This table covers 13 point defects in crystals that contain carbon. The change in volume per atom, density of states near the Fermi level and distance to the site's neighbours shown for each were computed with PBEsol, and the runs were done in VASP.

```
crystal	crystal structure	defect	change in volume (%)	DOS within 0.4 eV of the Fermi level (states/eV per atom)	mean distance to neighbours (Å)
CdCO	I2_12_12_1	B-doped, cell of 24 atoms	-0.3	0.17	1.405
Si3GeC2	Imm2	10% N	-0.6	0.10	1.946
Si2GeC	P6_3mc	N-doped, cell of 32 atoms	0.6	0.21	2.032
NbSiC2	P6_3mc	25% Ta	0.0	0.39	2.078
NbW2CN2	Amm2	10% O	0.4	0.35	2.239
Hf3Ta2NbC6	Pmm2	16.7% N	-0.9	0.29	2.250
Zr2Hf2CN3	R3m	Sc-doped, cell of 32 atoms	-0.3	0.27	2.295
Ti2MoCN2	P-6m2	S-doped, cell of 24 atoms	4.0	0.56	2.307
Zr2Hf3C5	R-3m	6.67% N	-0.4	0.15	2.322
TaNbC	P2/m	P-doped, cell of 24 atoms	2.9	0.41	2.339
Hf2Ti6CN7	I4/mmm	Pb-doped, cell of 32 atoms	4.4	0.39	2.345
ZrNb3C4	R-3m	6.25% P	2.7	0.31	2.432
Nb2CS	P6_3/mmc	P-doped, cell of 32 atoms	2.8	0.49	2.440
```

The change in volume per atom is largest for Pb-doped Hf2Ti6CN7, with 4.4 %, and smallest for Hf3Ta2NbC6 with 16.7% N, with -0.9 %. The density of states near the Fermi level and the change in volume per atom tend to move in the same direction here, so crystals with a higher density of states near the Fermi level generally have a larger change in volume per atom.

Compare Hf3Ta2NbC6 with 16.7% N and B-doped CdCO. The density of states near the Fermi level is higher for Hf3Ta2NbC6 with 16.7% N (0.29 states/eV per atom against 0.17 states/eV per atom), but the change in volume per atom of Hf3Ta2NbC6 with 16.7% N is smaller (-0.9 % against -0.3 %), contrary to the trend. NbSiC2 with 25% Ta and ZrNb3C4 with 6.25% P also go against the tendency. The density of states near the Fermi level of NbSiC2 with 25% Ta is higher (0.39 states/eV per atom against 0.31 states/eV per atom), but its change in volume per atom (0.0 %) is smaller than that of ZrNb3C4 with 6.25% P (2.7 %).